### Calculated band gap, electron affinity and ionisation energy for films with (010) faces

This table contains 15 films with (010) faces with their band gap, electron affinity and ionisation energy, calculated with r2SCAN in VASP. Before the property calculations, each structure was relaxed with PBEsol.

| crystal | crystal structure | film | band gap (eV) | electron affinity (eV) | ionisation energy (eV) |
|---|---|---|---|---|---|
| AuSe(010) | C2/m | 7.5 Å | 0.00 | 5.04 | 5.064 |
| Mg3NiC4(010) | Immm | 8.6 Å | 0.34 | 3.57 | 3.910 |
| Ge3TeSeS(010) | Cm | 5.9 Å | 0.66 | 4.19 | 4.841 |
| NaCo2AgO4(010) | C2/m | 5.7 Å | 0.69 | 3.24 | 3.934 |
| Ge5Te4S(010) | Cm | 4.1 Å | 0.69 | 3.96 | 4.651 |
| AlGa2Sb3(010) | Imm2 | 19.5 Å | 0.72 | 4.08 | 4.800 |
| GaIn2As3(010) | Cc | 19.0 Å | 0.84 | 4.27 | 5.113 |
| GeSnO4(010) | Cmmm | 13.1 Å | 1.41 | 6.36 | 7.776 |
| Al2B2PN3(010) | Cm | 6.7 Å | 1.99 | 3.10 | 5.092 |
| SiGeN2O(010) | Cm | 7.5 Å | 2.11 | 4.62 | 6.732 |
| TaNbO5(010) | P2_1/m | 7.7 Å | 2.82 | 3.96 | 6.774 |
| AlAgSeS(010) | Cc | 4.1 Å | 2.95 | 3.39 | 6.343 |
| SnSiO4(010) | Pc | 10.7 Å | 3.31 | 5.04 | 8.347 |
| AlHO2(010) | Pnma | 5.7 Å | 5.15 | 2.38 | 7.532 |
| PbF2(010) | Pnma | 3.9 Å | 5.16 | 2.00 | 7.159 |

The largest value of ionisation energy belongs to SnSiO4(010) (8.347 eV), the smallest to Mg3NiC4(010) (3.910 eV). Ionisation energy and band gap tend to rise together across the table. GeSnO4(010) departs from the tendency relative to AlAgSeS(010): ionisation energy 7.776 eV against 6.343 eV, band gap 1.41 eV against 2.95 eV. Its band gap is thus smaller although its ionisation energy is higher. A further exception is AuSe(010), which has the higher ionisation energy (5.064 eV against 3.934 eV for NaCo2AgO4(010)), yet its band gap is smaller than that of NaCo2AgO4(010) (0.00 eV against 0.69 eV). The 6 crystals that contain oxygen have a mean ionisation energy of 6.849 eV. For the others, the mean is 5.219 eV.